### Formation energy, mean nearest-neighbour distance and effective electron mass of crystals of three elements

Values of formation energy, mean nearest-neighbour distance and effective electron mass for 10 crystals of three elements. They were calculated in VASP 6.6.1 with revTPSS.

| crystal | formation energy (eV/atom) | mean nearest-neighbour distance (Å) | electron mass (mₑ) |
|---|---|---|---|
| RbNaS3 (Cmc2_1) | -0.7878 | 2.508 | 0.609 |
| TiGe2O6 (C2/c) | -2.1042 | 1.767 | 1.680 |
| Na3TaS4 (I-43m) | -1.1342 | 2.527 | 1.241 |
| Al3InO6 (R3) | -2.6717 | 1.903 | 0.344 |
| BiFeO3 (R3m) | -1.2278 | 1.988 | 1.436 |
| Sc3In2N5 (I4/mmm) | -1.1020 | 2.253 | 0.256 |
| Ba2Ta2O7 (Fd-3m) | -2.8691 | 2.121 | 0.799 |
| In2CdS4 (spinel) | -0.6155 | 2.577 | 0.121 |
| GaIn3S6 (R3) | -0.5559 | 2.507 | 0.079 |
| Na3NbS4 (I-43m) | -1.1166 | 2.528 | 1.141 |

The formation energy of GaIn3S6 is -0.5559 eV/atom, the highest here. The formation energy of Ba2Ta2O7 is -2.8691 eV/atom, the lowest here. Formation energy and mean nearest-neighbour distance tend to rise together. Where the formation energy is higher, the mean nearest-neighbour distance is mostly larger. GaIn3S6 goes against this: its formation energy is higher than that of Na3NbS4 (-0.5559 eV/atom against -1.1166 eV/atom), yet its mean nearest-neighbour distance is smaller (2.507 Å against 2.528 Å).